For 15 point defects in crystals that contain silicon, the defect formation energy, outward shift of the neighbours and maximum shift of a host atom were computed with PBEsol using GPAW 26.7.0, and the results are given in the table.

```
crystal   crystal structure                                                           defect  defect formation energy (eV)  mean outward shift of neighbours (Å)  max. shift of a host atom (Å)
Si3Ge4Sn               Pmm2                              Si-on-Sn antisite, cell of 32 atoms                         -0.09                                  -0.2                          0.169
SiGe11                   Cm               Si-on-Ge antisite (site 3 of 11), cell of 36 atoms                          0.04                                   0.0                          0.042
Rh3Si2                P-3m1               Si-on-Rh antisite (11-fold site), cell of 30 atoms                          1.14                                   0.0                          0.144
W2Si3Ge                Amm2                                     Ge vacancy, cell of 35 atoms                          2.06                                  -0.1                          0.205
Si5GeSn2               Cmm2                                     Sn vacancy, cell of 31 atoms                          2.19                                  -0.4                          0.657
MoSi4C5                P3m1                                     Mo vacancy, cell of 39 atoms                          2.90                                   0.1                          0.161
SiGe                   P3m1                       Ge vacancy (site 2 of 4), cell of 31 atoms                          2.97                                  -0.3                          0.285
TaWMoSi6               Fmm2  Si vacancy (next to 1 Mo, 5 Si, 3 Ta and 1 W), cell of 26 atoms                          3.18                                   0.0                          0.074
Si5Ge3                 Pmm2                       Si vacancy (site 5 of 5), cell of 31 atoms                          3.27                                  -0.2                          0.292
Si7Ge5                   Cm                       Ge vacancy (site 2 of 5), cell of 35 atoms                          3.38                                  -0.4                          0.658
Si9Ge                    Cm                       Si vacancy (site 5 of 9), cell of 29 atoms                          3.41                                  -0.3                          0.478
LaAlSi               I4_1md                              Al-on-La antisite, cell of 30 atoms                          3.91                                  -0.2                          1.583
SiPbC2                 P3m1                       Pb vacancy (site 2 of 3), cell of 35 atoms                          3.94                                  -0.1                          0.156
SiC                wurtzite                                      C vacancy, cell of 47 atoms                          4.31                                   0.0                          0.101
TaSi3C4                P3m1                       Si vacancy (site 2 of 3), cell of 31 atoms                          5.32                                   0.2                          0.197
```

At 1.583 Å, the Al-on-La antisite in LaAlSi has the largest maximum shift of a host atom in the table, and the Si-on-Ge antisite in SiGe11, at 0.042 Å, has the smallest. A larger maximum shift of a host atom tends to go with a smaller outward shift of the neighbours, although the relation is not strict. Compared with the Si-on-Ge antisite in SiGe11, the Si vacancy in TaSi3C4 has a larger maximum shift of a host atom (0.197 Å versus 0.042 Å) but a larger outward shift of the neighbours (0.2 Å versus 0.0 Å), contrary to the general pattern. Each defect is neutral, and its energy is taken relative to the pure elements with which atoms are exchanged.